## The longitudinal speed of sound, elastic constant C12 and elastic constant C11 of crystals that contain lanthanum

For 19 crystals that contain lanthanum we tabulate the longitudinal speed of sound, elastic constant C12 and elastic constant C11. These are computed results, obtained with r2SCAN using VASP 6.6.1.

\begin{tabular}{lrrrr}
\hline
crystal & structure & longitudinal speed of sound (km/s) & C12 (GPa) & C11 (GPa) \\
\hline
LaAlO3 & R-3c & 7.0 & 244.71 & 244 \\
La2O3 & P-3m1 & 5.2 & 129.64 & 211 \\
KLaTi2O6 & P4/mmm & 8.2 & 102.10 & 337 \\
LaScO3 & cubic perovskite & 7.2 & 82.70 & 350 \\
La2O3 & P-4m2 & 5.0 & 76.40 & 166 \\
KLaHf2O6 & P4/mmm & 6.5 & 76.30 & 350 \\
ThLaAg4 & P6/mmm & 3.3 & 73.78 & 124 \\
LaO & rock salt & 5.5 & 69.89 & 266 \\
LaNbSiGeO8 & I-4m2 & 6.9 & 56.69 & 297 \\
LaCdHg2 & Heusler & 2.8 & 53.38 & 83 \\
LaTlHg2 & Heusler & 2.5 & 52.39 & 61 \\
LaNbSi2O8 & I-4m2 & 7.6 & 51.25 & 341 \\
LaH2 & fluorite & 4.7 & 49.54 & 95 \\
LaSnPb2 & P4/mmm & 3.0 & 44.02 & 77 \\
LaGa3 & Cu3Au type & 4.1 & 37.46 & 110 \\
LaMg2Ag & Heusler & 3.7 & 35.86 & 69 \\
La3Pb & Cu3Au type & 3.0 & 32.26 & 63 \\
LaAl2 & cubic Laves & 5.3 & 31.30 & 147 \\
La3In & Cu3Au type & 3.1 & 30.50 & 59 \\
\hline
\end{tabular}

- As a general trend, a crystal with a higher longitudinal speed of sound tends to have a higher elastic constant C11 too.
- One case running against this is La3In, whose longitudinal speed of sound (3.1 km/s) exceeds that of LaCdHg2 (2.8 km/s) while its elastic constant C11 (59 GPa) is lower than that of LaCdHg2 (83 GPa).
- Of the crystals listed, KLaTi2O6 has the highest longitudinal speed of sound (8.2 km/s) and LaTlHg2 the lowest (2.5 km/s).

Some of these crystals exist only on paper, and calculations of this kind do not show whether all of them can be made.